### The distance to the site's neighbours and change in volume per atom of point defects in crystals that contain barium

The table below gives the distance to the site's neighbours and change in volume per atom of 17 point defects in crystals that contain barium, calculated with CHGNet 0.3.0 in the chgnet package.

\begin{tabular}{lrrrr}
\hline
crystal & crystal structure & defect & mean distance to neighbours (Å) & change in volume (\%) \\
\hline
Ba5Ta4O15 & P-3m1 & Br-doped, cell of 24 atoms & 2.612 & 8.77 \\
BaMg14Ga & Amm2 & 7.14\% Sn & 3.253 & 0.24 \\
BaTiO3 & Amm2 & Zr-doped, cell of 40 atoms & 2.128 & 1.19 \\
Ba3SrNb2O9 & P-3m1 & Mo-doped, cell of 30 atoms & 1.916 & -1.01 \\
BaCu3O4 & Cmmm & Fe-doped, cell of 32 atoms & 2.003 & 0.74 \\
Ba2MgReO6 & Fm-3m & 16.7\% N & 2.088 & 1.04 \\
BaCuO2 & Cmcm & 12.5\% N & 1.877 & 0.98 \\
BaRuO3 & P6\_3/mmc & Fe-doped, cell of 30 atoms & 2.050 & -0.14 \\
BaAg2Ge2 & I4/mmm & 25\% Ga & 2.729 & 0.22 \\
Ba3SiO5 & I4/mcm & B-doped, cell of 72 atoms & 1.515 & -0.91 \\
BaS & rock salt & 25\% La & 3.142 & -6.95 \\
Ba2HfTiO6 & Fm-3m & V-doped, cell of 40 atoms & 1.988 & -0.47 \\
Ba2ZrTiO6 & P4mm & 8.33\% N & 2.087 & 0.66 \\
BaI2 & P-62m & 16.7\% Se & 3.114 & -4.19 \\
BaZrO3 & Cmmm & 16.7\% Nb, +1.2\% biaxial strain in the (110) plane & 2.063 & -0.79 \\
BaSrTi2O6 & Amm2 & 8.33\% N & 1.970 & 0.69 \\
BaClF & P4/nmm & S-doped, cell of 24 atoms & 3.337 & -0.50 \\
\hline
\end{tabular}

Knowing the distance to the site's neighbours of a crystal here tells you little about its change in volume per atom. Averaged over the 12 crystals that contain oxygen, the distance to the site's neighbours is 2.025 Å, compared with 3.115 Å for the remaining ones.